A comparison of density of states near the Fermi level and maximum atomic spin moment among crystals of space group P-6m2

The table below lists the density of states near the Fermi level and maximum atomic spin moment of 13 crystals of space group P-6m2, calculated with LDA in VASP. The atomic positions and cell shapes had already been relaxed with PBEsol, not with the method used for these calculations. Mean atomic masses were not computed in this study but derived from the formulas.

```json
[
  {"crystal": "Cr2SbTe", "DOS within 0.2 eV of the Fermi level (states/eV per atom)": 0.688, "max. spin moment of an atom (μB)": 2.8, "mean atomic mass (u)": 88},
  {"crystal": "Mn2Co2SiGe", "DOS within 0.2 eV of the Fermi level (states/eV per atom)": 0.858, "max. spin moment of an atom (μB)": 2.1, "mean atomic mass (u)": 55},
  {"crystal": "Co3Pd", "DOS within 0.2 eV of the Fermi level (states/eV per atom)": 1.026, "max. spin moment of an atom (μB)": 1.7, "mean atomic mass (u)": 71},
  {"crystal": "Co3Ir", "DOS within 0.2 eV of the Fermi level (states/eV per atom)": 1.364, "max. spin moment of an atom (μB)": 1.6, "mean atomic mass (u)": 92},
  {"crystal": "Co3Ag", "DOS within 0.2 eV of the Fermi level (states/eV per atom)": 0.969, "max. spin moment of an atom (μB)": 1.5, "mean atomic mass (u)": 71},
  {"crystal": "Co3Cu", "DOS within 0.2 eV of the Fermi level (states/eV per atom)": 1.009, "max. spin moment of an atom (μB)": 1.5, "mean atomic mass (u)": 60},
  {"crystal": "Co4PtGe", "DOS within 0.2 eV of the Fermi level (states/eV per atom)": 1.308, "max. spin moment of an atom (μB)": 1.5, "mean atomic mass (u)": 84},
  {"crystal": "Co4NiGe", "DOS within 0.2 eV of the Fermi level (states/eV per atom)": 1.394, "max. spin moment of an atom (μB)": 1.4, "mean atomic mass (u)": 61},
  {"crystal": "CoRu3", "DOS within 0.2 eV of the Fermi level (states/eV per atom)": 0.972, "max. spin moment of an atom (μB)": 1.0, "mean atomic mass (u)": 91},
  {"crystal": "Co3Si2", "DOS within 0.2 eV of the Fermi level (states/eV per atom)": 1.021, "max. spin moment of an atom (μB)": 0.4, "mean atomic mass (u)": 47},
  {"crystal": "Co6WMo", "DOS within 0.2 eV of the Fermi level (states/eV per atom)": 0.982, "max. spin moment of an atom (μB)": 0.2, "mean atomic mass (u)": 79},
  {"crystal": "Co4GeSn", "DOS within 0.2 eV of the Fermi level (states/eV per atom)": 1.336, "max. spin moment of an atom (μB)": 0.0, "mean atomic mass (u)": 71},
  {"crystal": "CrWN2", "DOS within 0.2 eV of the Fermi level (states/eV per atom)": 0.784, "max. spin moment of an atom (μB)": 0.0, "mean atomic mass (u)": 66}
]
```

The mean atomic mass and the maximum atomic spin moment appear to vary independently here.